Using SIESTA 5.4.2, PBE calculations were carried out for 7 crystals that contain indium. The table holds their calculated band gap and effective electron mass. Structure relaxation had been done earlier with PBEsol.

```
crystal            band gap (eV)  electron mass (mₑ)
MgAlInO4 (R3m)               2.6                0.31
Sc2Al2InN5 (C2/m)            1.8                0.55
ScInN2 (Pmm2)                1.4                0.29
In2BN3 (Cmc2_1)              1.1                0.18
YGaInN3 (C2/m)               0.7                0.11
GaIn6P7 (R3m)                0.6                0.09
Al2Ga3InSb6 (Cm)             0.3                0.04
```

Across the table, the band gap ranged from 0.3 eV for Al2Ga3InSb6 to 2.6 eV for MgAlInO4. A larger band gap tended to go with a larger effective electron mass.

Against this, MgAlInO4 had a larger band gap than Sc2Al2InN5 (2.6 eV and 1.8 eV), while its effective electron mass was smaller (0.31 mₑ and 0.55 mₑ). The 3 crystals that contain gallium had a mean band gap of 0.5 eV. The others had a mean of 1.7 eV.

Some of the crystals here exist only on paper, and the calculations did not indicate which of them can be made.